# Calculated band gap and lattice parameter a: crystals of space group Fm-3m that contain oxygen

The table below collects the band gap and lattice parameter a for 13 crystals of space group Fm-3m that contain oxygen, computed with PBE in GPAW. As for the mean atomic mass, that's read straight off the formula rather than computed.

| crystal | band gap (eV) | a (Å) | mean atomic mass (u) |
|---|---|---|---|
| BaCaTi2O6 | 1.81 | 7.927 | 36.91 |
| CaLaTi2O6 | 0.00 | 7.850 | 37.07 |
| LaYAl2O6 | 3.09 | 7.544 | 37.78 |
| K2TaNbO6 | 1.79 | 8.048 | 44.80 |
| BaCaZr2O6 | 3.23 | 8.356 | 45.59 |
| La2TiCoO6 | 0.00 | 7.876 | 48.06 |
| Sr2TaInO6 | 4.07 | 8.252 | 56.70 |
| Ba2ScTaO6 | 3.04 | 8.304 | 59.66 |
| Ba2ZnWO6 | 3.02 | 8.214 | 61.99 |
| Ba2ZnOsO6 | 0.00 | 8.172 | 62.63 |
| Sr2HfPbO6 | 2.42 | 8.417 | 65.69 |
| CaPb2TeO6 | 2.46 | 8.361 | 67.81 |
| InPb2BiO6 | 0.00 | 8.441 | 83.42 |

Nothing in the table has a lattice parameter a above that of InPb2BiO6, 8.441 Å, or below that of LaYAl2O6, 7.544 Å. As a rough rule in this table, a higher mean atomic mass goes along with a larger lattice parameter a, with some exceptions. Take Ba2ZnOsO6 and BaCaZr2O6, though. The mean atomic mass of Ba2ZnOsO6 is higher, 62.63 u to 45.59 u, but its lattice parameter a, at 8.172 Å, is smaller than the 8.356 Å of BaCaZr2O6. Split the table into the 3 crystals that contain lanthanum and the others, and the mean lattice parameter a is 7.757 Å for the first group and 8.249 Å for the second.

Here the method is PBE, and its band gaps are usually smaller than measured ones. Some of these crystals exist only on paper, and calculations of this kind cannot tell whether all of them can be made.